Crystals that contain calcium: calculated band gap and minimum optical phonon frequency

Listed below are the calculated band gap and minimum optical phonon frequency of 8 crystals that contain calcium. All values come from LDA calculations carried out in SIESTA 5.4.2.

| crystal | band gap (eV) | min. optical phonon at Γ (cm⁻¹) |
|---|---|---|
| CaCuSeO (Pmmm) | 0.0 | -186.60 |
| CaZrN2 (R-3m) | 0.3 | 153.21 |
| Ca2MgPN (P4/mmm) | 0.0 | 41.06 |
| CaCuO2 (P4/mmm) | 0.0 | 120.65 |
| Ca3SeC (Pm-3m) | 0.0 | -33.12 |
| CaHfN2 (R-3m) | 0.3 | 143.63 |
| CaCuSe2 (P4/mmm) | 0.0 | -65.61 |
| CaCuSO (Pmmm) | 0.0 | -162.78 |

In most cases, the crystals with a larger band gap are also those with a higher minimum optical phonon frequency. Of all crystals listed, CaZrN2 has the highest minimum optical phonon frequency (153.21 cm⁻¹), while CaCuSeO has the lowest (-186.60 cm⁻¹).

Where the table gives a negative phonon frequency, the frequency is in fact imaginary. This means the structure cannot be regarded as stable in this form.